# Values of distance to the site's neighbours, density of states near the Fermi level and change in volume per atom calculated for point defects in crystals that contain gold

Calculated values of distance to the site's neighbours, density of states near the Fermi level and change in volume per atom for 9 point defects in crystals that contain gold are collected in the table. All calculations used LDA and were run in Quantum ESPRESSO 7.5.

```
crystal,crystal structure,defect,mean distance to neighbours (Å),DOS within 0.4 eV of the Fermi level (states/eV per atom),change in volume (%)
Ca2Au2Pb,P4/mbm,"In-doped, cell of 30 atoms",3.382,0.45,-0.457
Ag2Au2PdSb,P-4m2,25% Cd,2.802,0.42,0.926
LiGaAu,half-Heusler,25% Cu,2.544,0.40,-1.075
AuSn,NiAs type,25% Ga,2.802,0.38,1.107
CuAu2Sn3,Cmc2_1,16.7% As,2.734,0.36,-1.964
Au,fcc,6.25% Ca,2.896,0.30,2.067
LaAuSb2,P4/nmm,25% Y,3.248,0.29,-2.030
Li2GaAu,F-43m,25% Pb,2.812,0.27,5.852
Cd2AgAu,Heusler,25% Zn,2.812,0.24,-0.426
```

The smallest change in volume per atom, −2.030 %, belongs to LaAuSb2 with 25% Y, and the largest, 5.852 %, to Li2GaAu with 25% Pb. No consistent trend links the change in volume per atom to the density of states near the Fermi level here.